# Crystals that contain europium: calculated volume per atom and net spin moment per atom

The table lists the volume per atom and net spin moment per atom of 7 crystals that contain europium, calculated with PBE+U in VASP. Mean atomic masses were determined from the formulae and are not outputs of the calculations.

```
crystal    structure  mean atomic mass (u)  volume per atom (Å³)  net moment per atom (μB)
Eu3Ir4Sn4      I-43m                154.51                  24.6                      1.93
EuAl7Cu3        R-3c                 48.32                  17.0                      0.66
EuMgF4          Cmcm                 42.04                  14.3                      1.17
EuHg2P4         Fddd                 96.72                  23.7                      1.03
EuIr3Ge7        R-3c                112.46                  17.7                      0.00
EuGa2In     I4_1/amd                101.56                  25.0                      1.80
EuFe4B4       P4_2/n                 46.51                  10.6                      0.55
```

- For EuGa2In, a volume per atom of 25.0 Å³ is obtained, the largest in the table. The smallest, 10.6 Å³, is obtained for EuFe4B4.
- On the whole, the volume per atom is larger where the mean atomic mass is higher, although the tendency is not strict.
- One departure from this is found for Eu3Ir4Sn4 compared with EuGa2In. The mean atomic mass is higher for Eu3Ir4Sn4 (154.51 u against 101.56 u), but the volume per atom is smaller (24.6 Å³ against 25.0 Å³).